How crystals of space group P-4m2 differ in band gaps

None of the values below were measured. The band gaps of these 8 crystals of space group P-4m2 were calculated with LDA in CP2K. Structural relaxation was done beforehand, with r2SCAN. No calculation was needed for the mean atomic mass, which the formula determines.

```
crystal,mean atomic mass (u),band gap (eV)
GaIn5Sb6,114.53,0.00
Hg6Te5S,156.13,0.00
GaIn5N6,60.66,0.00
GaIn5As6,91.11,0.00
V2Fe2BiSb,90.72,0.23
GaIn5P6,69.14,0.42
GeSiC2,31.18,1.53
GaAlN2,31.18,2.89
```

By and large, the larger the band gap, the lower the mean atomic mass. V2Fe2BiSb and GaIn5N6 go against this tendency. V2Fe2BiSb has the larger band gap (0.23 eV against 0.00 eV), yet its mean atomic mass is higher than that of GaIn5N6: 90.72 u compared with 60.66 u. Split the table in two. The 4 crystals that contain indium average 0.10 eV in band gap, the remainder 1.16 eV.